Lattice parameter a and density for crystals of space group R3c that contain oxygen

The table lists 11 crystals of space group R3c that contain oxygen with their lattice parameter a and density, calculated with CHGNet 0.3.0 in the chgnet package. The column of mean atomic mass was obtained from the formula alone.

| crystal | mean atomic mass (u) | a (Å) | density (g/cm³) |
|---|---|---|---|
| AlBiO3 | 57 | 5.430 | 8.3 |
| TiFeO3 | 30 | 5.203 | 4.6 |
| BiFeO3 | 63 | 5.633 | 8.1 |
| TiVO3 | 29 | 5.180 | 4.5 |
| LaBiO3 | 79 | 6.228 | 7.5 |
| ScGaO3 | 33 | 5.219 | 4.9 |
| VMnO3 | 31 | 5.227 | 4.7 |
| LiNbO3 | 30 | 5.229 | 4.4 |
| TiMnO3 | 30 | 5.250 | 4.5 |
| NaTaO3 | 50 | 5.546 | 6.9 |
| GaInO3 | 47 | 5.323 | 6.7 |

- Of all entries, the lattice parameter a is largest for LaBiO3, at 6.228 Å, and smallest for TiVO3, at 5.180 Å.
- As a rule, the lattice parameter a rises with the mean atomic mass in this table.
- Against the tendency, the lattice parameter a of ScGaO3 is smaller than that of TiMnO3 (5.219 Å against 5.250 Å), although ScGaO3 has the higher mean atomic mass (33 u against 30 u).
- A mean lattice parameter a of 5.764 Å is found for the 3 crystals that contain bismuth, against 5.272 Å for the rest.